For 10 crystals of space group Fmm2, the minimum direct gaps were calculated with PBE using Quantum ESPRESSO 7.5, and the results are given in the following table. No calculation was needed for the mean atomic mass, which was derived from the formula of each crystal.

\begin{tabular}{lrr}
\hline
crystal & minimum direct gap (eV) & mean atomic mass (u) \\
\hline
Cs2Au2IBr5 & 0.680 & 118.6 \\
Cs2Au2I3Cl3 & 0.671 & 114.7 \\
Cs2SnI3Br3 & 0.570 & 111.7 \\
Cs2Au2Br5Cl & 0.788 & 109.5 \\
Al3GaSb2As2 & 0.486 & 68.0 \\
AlGaIn2N4 & 0.715 & 47.8 \\
Al3GaAs2P2 & 1.499 & 45.3 \\
Cu2SiP2Cl2 & 0.891 & 41.1 \\
Na3PSe2S2 & 1.598 & 40.3 \\
Al2Ga2PN3 & 1.197 & 33.3 \\
\hline
\end{tabular}

The largest minimum direct gap in the table was that of Na3PSe2S2 (1.598 eV), and the smallest was that of Al3GaSb2As2 (0.486 eV). A lower mean atomic mass was usually found in the crystals whose minimum direct gap was larger. One exception was Cs2Au2IBr5, whose minimum direct gap of 0.680 eV was larger than the 0.486 eV of Al3GaSb2As2, while its mean atomic mass, 118.6 u, was higher than that of Al3GaSb2As2, 68.0 u. For the 4 crystals in the table that contain phosphorus, the minimum direct gap averaged 1.296 eV. The remaining crystals averaged 0.652 eV.